**Computed values of band gaps for crystals of space group P-43m that contain selenium**

Calculations with LDA in GPAW gave the band gaps of 11 crystals of space group P-43m that contain selenium, which are collected in this table. Structural relaxation had been done beforehand with PBEsol. Unlike the other columns, the mean atomic mass followed directly from the chemical formula.

```
crystal    mean atomic mass (u)  band gap (eV)
NbAu3Se4                    125           0.29
Cd4Se3S                      90           0.46
Cd4SeS3                      78           0.72
Na2Cd3Se4                    78           0.76
VCu3Se4                      70           0.79
Zn3CdSe4                     78           0.84
Zn4Se3S                      66           1.31
NbAg3Se4                     92           1.33
Zn4SeS3                      55           1.72
Be4Te3Se                     62           2.92
Be4TeSe3                     50           3.57
```

Of the crystals in the table, Be4TeSe3 had the largest band gap, at 3.57 eV, and NbAu3Se4 the smallest, at 0.29 eV. Crystals with a larger band gap mostly had a lower mean atomic mass. The tendency did not hold for NbAg3Se4 and Cd4SeS3. NbAg3Se4 had a band gap of 1.33 eV and a mean atomic mass of 92 u, while Cd4SeS3 had 0.72 eV and 78 u, so the larger band gap came with the higher mean atomic mass. The 4 crystals that contain cadmium had a mean band gap of 0.69 eV, the others one of 1.70 eV.